## Computed density of states near the Fermi level and Fermi velocity for crystals of three elements

The table below lists the density of states near the Fermi level and Fermi velocity of 13 crystals of three elements, calculated with MS2 in VASP. Before these calculations, the structures had been relaxed with a different method, PBE. The mean atomic mass column needs no calculation of the crystal. The formula fixes it.

| crystal | structure | mean atomic mass (u) | DOS within 0.2 eV of the Fermi level (states/eV per atom) | mean Fermi velocity (×10⁵ m/s) |
|---|---|---|---|---|
| Cu2AgSn | P4/mmm | 88 | 0.300 | 10.9 |
| KInPd | half-Heusler | 87 | 0.535 | 5.0 |
| ZrWN2 | R-3m | 76 | 0.473 | 6.1 |
| FeCuSe2 | P3m1 | 69 | 1.048 | 1.9 |
| TaVC2 | R-3m | 64 | 0.404 | 5.0 |
| CrMoC | P3m1 | 53 | 0.631 | 4.3 |
| AlNiCu2 | P2/m | 53 | 0.449 | 5.3 |
| Co2BrN | P3m1 | 53 | 0.993 | 1.8 |
| TiMoC | P3m1 | 52 | 0.489 | 2.0 |
| NbCrN2 | P3m1 | 43 | 0.510 | 3.5 |
| NbVN2 | P3m1 | 43 | 0.435 | 2.9 |
| Al2CoNi | P4/mmm | 43 | 0.274 | 7.2 |
| FeCoB2 | Amm2 | 34 | 0.545 | 2.7 |

The highest density of states near the Fermi level in the table belongs to FeCuSe2 (1.048 states/eV per atom), the lowest to Al2CoNi (0.274 states/eV per atom). There is a clear tendency in the table. Crystals whose Fermi velocity is higher usually have a density of states near the Fermi level that is lower. TiMoC and CrMoC break the rule: CrMoC has a higher Fermi velocity (4.3 ×10⁵ m/s against 2.0 ×10⁵ m/s) and still a higher density of states near the Fermi level (0.631 states/eV per atom against 0.489 states/eV per atom).